Calculated density, mean nearest-neighbour distance and formation energy of crystals that contain copper

Calculated density, mean nearest-neighbour distance and formation energy are tabulated for 12 crystals that contain copper. Calculations were done with PBE in SIESTA 5.4.2. The mean atomic mass is not a calculated result. It follows from the formula.

| crystal | structure | density (g/cm³) | mean nearest-neighbour distance (Å) | formation energy (eV/atom) | mean atomic mass (u) |
|---|---|---|---|---|---|
| InNiCuSn | F-43m | 8.2 | 2.86 | 0.43 | 88.9 |
| Mg3CdCu2Te6 | Pm | 4.7 | 2.71 | −0.37 | 89.8 |
| InCuAuSn | P3m1 | 9.7 | 2.71 | −0.06 | 123.5 |
| MgZn2Cu | Heusler | 6.2 | 2.67 | −0.05 | 54.7 |
| Cu5AuSn6 | C2/m | 8.4 | 2.66 | 0.02 | 102.2 |
| CuRh | WC type | 10.4 | 2.66 | 0.11 | 83.2 |
| Cu2AgPt | P4/mmm | 12.5 | 2.65 | −0.07 | 107.5 |
| CoCu4AgSn2 | R3m | 9.0 | 2.61 | 0.14 | 82.3 |
| Ca2CuI2Cl4 | I4/mmm | 3.1 | 2.59 | −1.59 | 59.9 |
| Al5Cu4Au | C2/m | 6.5 | 2.51 | −0.24 | 58.6 |
| CaCuSO | Cmcm | 4.0 | 2.20 | −1.43 | 37.9 |
| MgZnCu2O4 | P3m1 | 4.8 | 1.98 | −1.22 | 35.1 |

At 12.5 g/cm³, the density of Cu2AgPt is the highest in the table. The lowest is that of Ca2CuI2Cl4, at 3.1 g/cm³. A higher density mostly goes with a higher formation energy here. Compare Cu2AgPt (density 12.5 g/cm³, formation energy −0.07 eV/atom) with InNiCuSn (density 8.2 g/cm³, formation energy 0.43 eV/atom). Cu2AgPt has the higher density, yet the lower formation energy. A mean density of 5.2 g/cm³ is found for the 3 crystals that contain magnesium, against 8.0 g/cm³ for the rest.